**Band gaps of crystals that contain lead**

The table gives band gaps for 8 crystals that contain lead, calculated with PBEsol in FLEUR MaX-R8.1. Structures come from an earlier relaxation with PBE. Mean atomic mass needs no calculation and is derived from the formula. Some of these crystals exist only on paper, and calculations like these do not tell whether all of them can be made.

| crystal | structure | band gap (eV) | mean atomic mass (u) |
|---|---|---|---|
| Cs2BaPbCl6 | P4/mmm | 2.734 | 82.3 |
| Sr2ZrPbO6 | C2/m | 1.957 | 57.0 |
| Pb4Sb2O | I4/mmm | 0.000 | 155.5 |
| TaAuPb2O6 | Fm-3m | 0.000 | 88.8 |
| GeSn2Pb3 | P3m1 | 0.000 | 155.3 |
| HgPtPb4 | I422 | 0.000 | 204.1 |
| HfMoPbO6 | F-43m | 1.310 | 64.2 |
| Li2Mg2Pb2O5 | P-3m1 | 0.271 | 50.6 |

Crystals with a higher mean atomic mass mostly have a smaller band gap. An exception is Cs2BaPbCl6. Its mean atomic mass, 82.3 u, is higher than that of Li2Mg2Pb2O5, 50.6 u, but its band gap, 2.734 eV, is larger than the 0.271 eV of Li2Mg2Pb2O5.